# Table of bulk modulus, band gap, Young's modulus and Debye temperature for crystals that contain cadmium

Listed here are 6 crystals that contain cadmium with their bulk modulus, band gap, Young's modulus and Debye temperature. These are calculated values, obtained with r2SCAN in GPAW, not measurements.

| crystal | bulk modulus (GPa) | band gap (eV) | Young's modulus (GPa) | elastic Debye temperature (K) |
|---|---|---|---|---|
| Cd2TeSe (Pmn2_1) | 44 | 0.84 | 41 | 173.1 |
| CdTe (P3_121) | 46 | 0.61 | 49 | 180.7 |
| Cd3Se2S (I-4m2) | 55 | 1.14 | 44 | 192.7 |
| ZnCdTeSe (Pmm2) | 51 | 1.04 | 53 | 205.6 |
| InCd2CuS4 (I-42m) | 67 | 0.60 | 57 | 247.4 |
| Cd6Mo (Fm-3m) | 82 | 0.00 | 99 | 253.2 |

The Young's modulus and the band gap tend to run in opposite directions here. Where the Young's modulus is higher, the band gap is mostly smaller. Cd3Se2S and Cd2TeSe show an exception. The Young's modulus is higher for Cd3Se2S (44 GPa, against 41 GPa for Cd2TeSe), yet the band gap of Cd3Se2S is larger: 1.14 eV against 0.84 eV. The band gap ranges from 0.00 eV for Cd6Mo to 1.14 eV for Cd3Se2S.